12 crystals of the NiAs type, each with its longitudinal speed of sound and shear modulus. The numbers come from my MACE-MPA-0 calculations in MACE.

| crystal | longitudinal speed of sound (km/s) | shear modulus (GPa) |
|---|---|---|
| SmGd | 3.0 | 23.9 |
| GaP | 5.2 | 29.5 |
| MgTe | 4.1 | 22.3 |
| PdSb | 3.9 | 27.8 |
| SmY | 3.5 | 25.3 |
| AlRu | 5.9 | 70.9 |
| AlSb | 3.7 | 16.4 |
| AlCu | 5.9 | 53.1 |
| CdTe | 3.0 | 9.2 |
| NiPd | 5.1 | 70.9 |
| CoRu | 6.3 | 127.7 |
| PbS | 3.3 | 21.6 |

The shear modulus and the longitudinal speed of sound tend to rise together in this table. One exception: SmGd has a higher shear modulus than AlSb, 23.9 GPa against 16.4 GPa, but its longitudinal speed of sound is lower, 3.0 km/s against 3.7 km/s. I also find SmY and MgTe out of line. With 25.3 GPa for SmY and 22.3 GPa for MgTe, SmY has the higher shear modulus. Its longitudinal speed of sound, 3.5 km/s, is still lower than that of MgTe, 4.1 km/s.